## Calculated work function and density of states near the Fermi level for films with (11-20) faces

For 17 films with (11-20) faces, the table reports the work function and density of states near the Fermi level. These are calculated values: SIESTA was used with PBE throughout. The crystal structures had been relaxed with PBEsol before these calculations were made.

| crystal | crystal structure | film | work function (eV) | DOS within 0.2 eV of the Fermi level (states/eV per atom) |
|---|---|---|---|---|
| HfTiCN(11-20) | R3m | 4.7 Å | 3.15 | 0.343 |
| Y2Sc2Si3(11-20) | P-6m2 | 11.8 Å | 3.30 | 0.663 |
| CaMn2P2(11-20) | P-3m1 | 3.7 Å | 3.37 | 0.567 |
| SnPb(11-20) | R-3m | 10.2 Å | 3.49 | 0.537 |
| HfMoN2(11-20) | P-6m2 | 8.8 Å | 3.61 | 0.439 |
| Zr2Al(11-20) | P6_3/mmc | 9.7 Å | 3.66 | 1.159 |
| ZrMoP2(11-20) | P-6m2 | 6.6 Å | 3.67 | 0.710 |
| Ti(11-20) | P6/mmm | 9.0 Å | 3.76 | 1.464 |
| CoAg(11-20) | WC type | 9.3 Å | 3.96 | 1.149 |
| In3NiPd(11-20) | P3m1 | 6.7 Å | 4.12 | 0.478 |
| MnSb(11-20) | – | 8 Å, Mn at the surface | 4.12 | 0.575 |
| CoNiSbI(11-20) | P3m1 | 7.8 Å | 4.12 | 0.897 |
| CoCu(11-20) | WC type | 3.7 Å | 4.18 | 1.024 |
| MoP(11-20) | WC type | 8.0 Å | 4.42 | 0.929 |
| CoPdO2(11-20) | R-3m | 4.2 Å | 4.53 | 0.881 |
| CoNiSi4(11-20) | R-3m | 5.7 Å | 4.70 | 0.585 |
| Co2NiSi6(11-20) | P-3m1 | 5.7 Å | 4.73 | 0.528 |

The highest density of states near the Fermi level in the table belongs to Ti(11-20), at 1.464 states/eV per atom. The lowest belongs to HfTiCN(11-20), at 0.343 states/eV per atom. There is no clear connection between the work function and the density of states near the Fermi level among these crystals. With a work function of 4.12 eV for In3NiPd(11-20) and 4.18 eV for CoCu(11-20), the two are close in this respect. Their density of states near the Fermi level, however, differs clearly, at 0.478 states/eV per atom against 1.024 states/eV per atom.